### Table of crystals that contain oxygen with band gaps

We calculated the band gaps of 14 crystals that contain oxygen. The method was G0W0@PBE. The calculations ran in VASP. The structures used here come from an earlier relaxation with PBE. Unlike the other values, the mean atomic mass is fixed by the formula.

<table>
<tr><th>crystal</th><th>band gap (eV)</th><th>mean atomic mass (u)</th></tr>
<tr><td>Ca2WSeO8 (I-4)</td><td>6.17</td><td>39.25</td></tr>
<tr><td>ZnCO3 (R-3c)</td><td>5.95</td><td>25.08</td></tr>
<tr><td>LaAlO3 (R-3c)</td><td>5.95</td><td>42.78</td></tr>
<tr><td>ZrHfO4 (Pc)</td><td>5.45</td><td>55.62</td></tr>
<tr><td>HfSiO4 (P2_1/c)</td><td>4.85</td><td>45.10</td></tr>
<tr><td>Hf3SiO8 (P2/m)</td><td>4.64</td><td>57.63</td></tr>
<tr><td>ScAlGa2O6 (Cm)</td><td>4.54</td><td>30.74</td></tr>
<tr><td>LaGa2BiO6 (R3)</td><td>4.33</td><td>58.33</td></tr>
<tr><td>BaTiO3 (R3m)</td><td>4.25</td><td>46.64</td></tr>
<tr><td>NaLiZrMoO6 (R3)</td><td>3.88</td><td>31.31</td></tr>
<tr><td>PbSbAsO6 (P312)</td><td>3.63</td><td>55.54</td></tr>
<tr><td>PbSb2O6 (P-31m)</td><td>3.54</td><td>60.75</td></tr>
<tr><td>ScGaIn2O6 (R3)</td><td>3.44</td><td>44.03</td></tr>
<tr><td>Ca2TaAlO6 (P4/mmm)</td><td>3.30</td><td>38.41</td></tr>
</table>

The band gap ranges from 3.30 eV for Ca2TaAlO6 to 6.17 eV for Ca2WSeO8. The band gap does not tell us much about the mean atomic mass here.

Calculations of this kind do not show whether all of these crystals can be made. Some of them exist only on paper.